Calculated mean nearest-neighbour distance and shear modulus of crystals that contain nitrogen

Listed below are mean nearest-neighbour distance and shear modulus for 9 crystals that contain nitrogen. None of the values is measured, since all come from r2SCAN calculations in VASP 6.6.1.

```
crystal            mean nearest-neighbour distance (Å)  shear modulus (GPa)
Ca6AuSiN2 (Fm-3m)                                 2.60                   39
Hf2TeN2 (P-3m1)                                   2.33                   79
YSc2InN4 (R-3m)                                   2.30                  123
In2PN (Pmc2_1)                                    2.28                   41
Hf4CN3 (Pm-3m)                                    2.27                  186
TiGaN2 (P4/mmm)                                   2.10                  142
MgGeN2 (P3m1)                                     1.87                   79
GaBPN (Pmn2_1)                                    1.77                  132
AlB3N4 (Amm2)                                     1.60                  224
```

The data show a tendency for the shear modulus and the mean nearest-neighbour distance to move in opposite directions. A crystal with a higher shear modulus mostly has a smaller mean nearest-neighbour distance. A counterexample is found in Hf4CN3 and MgGeN2. With 186 GPa against 79 GPa, Hf4CN3 has the higher shear modulus. With 2.27 Å against 1.87 Å, its mean nearest-neighbour distance is still larger than that of MgGeN2. Across the table, the mean nearest-neighbour distance is largest for Ca6AuSiN2 and smallest for AlB3N4. The two values are 2.60 Å and 1.60 Å.

Not every crystal considered here is known to be producible. Calculations of this type cannot decide that question, and some of the crystals exist only in theory.